**Computed density, minimum direct gap, effective electron mass and effective hole mass across crystals that contain selenium**

In this experiment the density, minimum direct gap, effective electron mass and effective hole mass of 9 crystals that contain selenium were computed with LDA, and CP2K 2026.2 was used for all runs. The table collects the results.

```json
[
  {"crystal": "MgZnSe2", "structure": "P3m1", "density (g/cm³)": 4.321, "minimum direct gap (eV)": 1.5, "electron mass (mₑ)": 0.1, "hole mass (mₑ)": 0.3},
  {"crystal": "MgCdSe2", "structure": "P-4m2", "density (g/cm³)": 4.577, "minimum direct gap (eV)": 1.3, "electron mass (mₑ)": 0.1, "hole mass (mₑ)": 0.3},
  {"crystal": "Zn3Cd3SeS5", "structure": "Cm", "density (g/cm³)": 4.875, "minimum direct gap (eV)": 1.1, "electron mass (mₑ)": 0.1, "hole mass (mₑ)": 0.3},
  {"crystal": "ZnCd4Se2S3", "structure": "Imm2", "density (g/cm³)": 5.265, "minimum direct gap (eV)": 0.6, "electron mass (mₑ)": 0.1, "hole mass (mₑ)": 0.2},
  {"crystal": "Cd6Te2SeS3", "structure": "Pmm2", "density (g/cm³)": 5.509, "minimum direct gap (eV)": 0.4, "electron mass (mₑ)": 0.1, "hole mass (mₑ)": 0.1},
  {"crystal": "AlGaAg2Se4", "structure": "I-4", "density (g/cm³)": 5.520, "minimum direct gap (eV)": 0.6, "electron mass (mₑ)": 0.1, "hole mass (mₑ)": 0.2},
  {"crystal": "Zn3HgSeS3", "structure": "P3m1", "density (g/cm³)": 5.686, "minimum direct gap (eV)": 0.7, "electron mass (mₑ)": 0.1, "hole mass (mₑ)": 0.3},
  {"crystal": "ZnCd2Te2Se", "structure": "Imm2", "density (g/cm³)": 5.890, "minimum direct gap (eV)": 0.5, "electron mass (mₑ)": 0.1, "hole mass (mₑ)": 0.1},
  {"crystal": "Pb7Bi4Se13", "structure": "C2/m", "density (g/cm³)": 8.315, "minimum direct gap (eV)": 0.3, "electron mass (mₑ)": 0.1, "hole mass (mₑ)": 1.1}
]
```

The minimum direct gap and the density move mostly in opposite directions: a larger minimum direct gap usually goes with a lower density. The tendency does not hold for Zn3HgSeS3 compared with Cd6Te2SeS3. With 0.7 eV its minimum direct gap is larger than the 0.4 eV of Cd6Te2SeS3, while its density of 5.686 g/cm³ is higher than 5.509 g/cm³. The density spans from 4.321 g/cm³ for MgZnSe2 to 8.315 g/cm³ for Pb7Bi4Se13.